We report the distance to the site's neighbours and change in volume per atom of 10 point defects in crystals that contain potassium. Every value results from a calculation with PET-OMat-S in UPET.

```
crystal   crystal structure                                                               defect  mean distance to neighbours (Å)  change in volume (%)
KSn2Cl5              I4/mcm                                                             12.5% In                             2.89                   5.7
KNiF3      cubic perovskite                                           In-doped, cell of 30 atoms                             2.13                   4.2
K2Na3Br5             I4/mmm                                           Rb-doped, cell of 50 atoms                             3.33                   0.8
KBi2               I4_1/amd  Rb-doped, +3.6% biaxial strain in the (001) plane, cell of 24 atoms                             4.10                   0.7
K2SeS2               Cmc2_1                                            P-doped, cell of 30 atoms                             2.08                   0.4
KIr4O8                 I4/m                                                              6.25% F                             2.28                   0.0
KVCu2Se4               Ama2                                                               25% Co                             2.36                  -0.4
K2PtBr4              P4/mmm                    12.5% Se, +2.4% biaxial strain in the (001) plane                             2.36                  -0.7
KLuS2                  C2/m                  11.1% Hf, −1.5% biaxial strain in the (10-10) plane                             2.59                  -0.9
KNa3I4                Pm-3m                                            S-doped, cell of 32 atoms                             2.80                  -2.3
```

The distance to the site's neighbours ranges from 2.08 Å for P-doped K2SeS2 to 4.10 Å for Rb-doped KBi2. The entries do not reveal a consistent dependence of the change in volume per atom on the distance to the site's neighbours.